## Films with (11-20) faces and their minimum direct gap, ionisation energy and electron affinity

The table lists the minimum direct gap, ionisation energy and electron affinity of 10 films with (11-20) faces. We calculate all values with PW91 in SIESTA. We first relax all structures with PBEsol and then carry out the calculations on them.

| crystal | crystal structure | film | minimum direct gap (eV) | ionisation energy (eV) | electron affinity (eV) |
|---|---|---|---|---|---|
| Hf2NiPtSn2(11-20) | R3m | 4.4 Å | 0.37 | 4.0 | 3.66 |
| TiSiC2(11-20) | P6_3mc | 6.4 Å | 0.87 | 4.2 | 3.35 |
| AlInSe3(11-20) | R3c | 10.0 Å | 0.88 | 5.7 | 4.86 |
| K4ZnAsP(11-20) | R3m | 5.6 Å | 0.98 | 1.6 | 0.62 |
| Cd5SeS4(11-20) | R3m | 8.3 Å | 1.83 | 5.9 | 4.03 |
| AlBN2(11-20) | R3m | 7.1 Å | 2.30 | 4.8 | 2.84 |
| MgZnCd2S4(11-20) | P3m1 | 6.0 Å | 2.62 | 6.1 | 3.50 |
| Mg3HgTe3S(11-20) | P3m1 | 4.5 Å | 2.76 | 5.6 | 2.86 |
| Mg2Zn3Se2S3(11-20) | R3m | 5.9 Å | 2.98 | 6.0 | 2.98 |
| MgSe(11-20) | wurtzite | 4.2 Å | 3.51 | 6.3 | 2.98 |

The largest minimum direct gap we find is that of MgSe(11-20), 3.51 eV, and the smallest minimum direct gap is that of Hf2NiPtSn2(11-20), 0.37 eV. Crystals with a higher ionisation energy tend to have a larger minimum direct gap as well. Compared with K4ZnAsP(11-20), TiSiC2(11-20) goes against the trend. It has a higher ionisation energy, 4.2 eV instead of 1.6 eV, and still its minimum direct gap of 0.87 eV is smaller than the 0.98 eV of K4ZnAsP(11-20).